**Films that contain silicon: calculated mean nearest-neighbour distance, density of states near the Fermi level and surface energy**

Calculated values of the mean nearest-neighbour distance, density of states near the Fermi level and surface energy are reported here for 10 films that contain silicon. All calculations were carried out in Quantum ESPRESSO at the PBEsol level.

| crystal | crystal structure | film | mean nearest-neighbour distance (Å) | DOS within 0.2 eV of the Fermi level (states/eV per atom) | surface energy (J/m²) |
|---|---|---|---|---|---|
| HgRu2Si(110) | P4/mmm | 8.3 Å | 2.53 | 1.05 | 1.76 |
| Y3Si2I(11-20) | P-3m1 | 6.2 Å | 2.84 | 0.94 | 1.29 |
| Zr2Si(101) | I4/mcm | 8.2 Å | 2.71 | 0.88 | 2.20 |
| NbSi2(0001) | P6_422 | 11.0 Å | 2.57 | 0.75 | 2.54 |
| TiSi(100) | Cmmm | 7.2 Å | 2.61 | 0.68 | 1.76 |
| CoNiSi2(110) | P4/mmm | 11.8 Å | 2.34 | 0.57 | 1.02 |
| PdRuSi4(11-20) | R-3m | 8.0 Å | 2.44 | 0.56 | 1.40 |
| NiPdSi2(001) | P2_1/m | 5.8 Å | 2.30 | 0.54 | 1.92 |
| Ni2SiGe(010) | Pmc2_1 | 17.0 Å | 2.28 | 0.43 | 2.27 |
| NbSi2C3(11-20) | P3m1 | 9.4 Å | 1.88 | 0.26 | 2.14 |

A tendency is seen for the mean nearest-neighbour distance to rise with the density of states near the Fermi level: a higher density of states near the Fermi level mostly goes with a larger mean nearest-neighbour distance. One exception is given by HgRu2Si(110), whose density of states near the Fermi level (1.05 states/eV per atom) is higher than that of Zr2Si(101) (0.88 states/eV per atom) while its mean nearest-neighbour distance (2.53 Å) is smaller than that of Zr2Si(101) (2.71 Å).